Each of the 16 crystals of space group P3 that contain oxygen in this table comes with its formation energy, density, minimum direct gap and lattice parameter a, as calculated with PBEsol in VASP.

\begin{tabular}{lrrrr}
\hline
crystal & formation energy (eV/atom) & density (g/cm³) & minimum direct gap (eV) & a (Å) \\
\hline
SiGePb2O8 & -1.366 & 4.306 & 1.354 & 5.414 \\
BaLi2MgAsPO8 & -2.429 & 4.191 & 4.340 & 5.118 \\
Hf3GeO8 & -2.903 & 3.829 & 4.649 & 6.044 \\
SrLi2MgAsPO8 & -2.431 & 3.828 & 4.369 & 5.073 \\
GeSn3O8 & -1.404 & 3.492 & 2.235 & 5.513 \\
HfSiGe2O8 & -2.359 & 3.445 & 4.293 & 5.315 \\
CaLi2MgAsPO8 & -2.395 & 3.405 & 4.353 & 5.050 \\
SiGeSn2O8 & -1.792 & 3.252 & 2.741 & 5.358 \\
HfSi2GeO8 & -2.667 & 3.213 & 4.589 & 5.295 \\
SiGe2SnO8 & -1.871 & 3.152 & 2.937 & 5.227 \\
Si2GeSnO8 & -2.180 & 2.853 & 3.431 & 5.235 \\
Si3SnO8 & -2.482 & 2.600 & 3.446 & 5.200 \\
Si3GeO8 & -2.570 & 2.416 & 4.755 & 5.082 \\
ZrSi3O8 & -2.951 & 2.257 & 5.173 & 5.306 \\
TiSi3O8 & -2.912 & 2.033 & 4.399 & 5.247 \\
Na6S5O & -0.892 & 2.030 & 1.227 & 7.479 \\
\hline
\end{tabular}

- Crystals with a higher formation energy tend to have a smaller minimum direct gap, though not in every case.
- The trend does not hold for CaLi2MgAsPO8 and Si3SnO8. With -2.395 eV/atom against -2.482 eV/atom, CaLi2MgAsPO8 is the one whose formation energy is higher, but its minimum direct gap is larger (4.353 eV against 3.446 eV).
- Moving one element down its group gives CaLi2MgAsPO8 4.353 eV, SrLi2MgAsPO8 4.369 eV, BaLi2MgAsPO8 4.340 eV. The minimum direct gap neither rises nor falls all the way.